The table lists work function and density of states near the Fermi level for 8 films with (10-10) faces. All values were calculated with r2SCAN+rVV10 in VASP. All structures come from an earlier relaxation with PBE.

```
crystal	crystal structure	film	work function (eV)	DOS within 0.2 eV of the Fermi level (states/eV per atom)
TaNb2N3(10-10)	P-62m	13.4 Å	4.1	0.293
ZrHf2CN2(10-10)	P-3m1	8.4 Å	4.0	0.315
Ti2CN(10-10)	R-3m	3.5 Å	3.2	0.339
TiNbC2(10-10)	R-3m	3.6 Å	3.6	0.353
MoN(10-10)	P6_3/mmc	9.9 Å	4.9	0.476
NiTe2(10-10)	CdI2 type	13.3 Å	4.9	0.494
CoPd(10-10)	R-3m	3.9 Å	4.7	0.700
Ir(10-10)	hcp	9.5 Å	5.7	1.142
```

Ir(10-10) has the highest density of states near the Fermi level in the table, at 1.142 states/eV per atom. TaNb2N3(10-10) has the lowest density of states near the Fermi level, at 0.293 states/eV per atom. In most cases, the density of states near the Fermi level is higher when the work function is larger. This is a tendency, not a law. One exception is TaNb2N3(10-10) compared with Ti2CN(10-10). The work function of TaNb2N3(10-10) is larger (4.1 eV against 3.2 eV). Its density of states near the Fermi level, 0.293 states/eV per atom, is still lower than the 0.339 states/eV per atom of Ti2CN(10-10). Group the crystals by whether they contain nitrogen. There are 4 that do, with a mean density of states near the Fermi level of 0.356 states/eV per atom. The others have a mean of 0.672 states/eV per atom.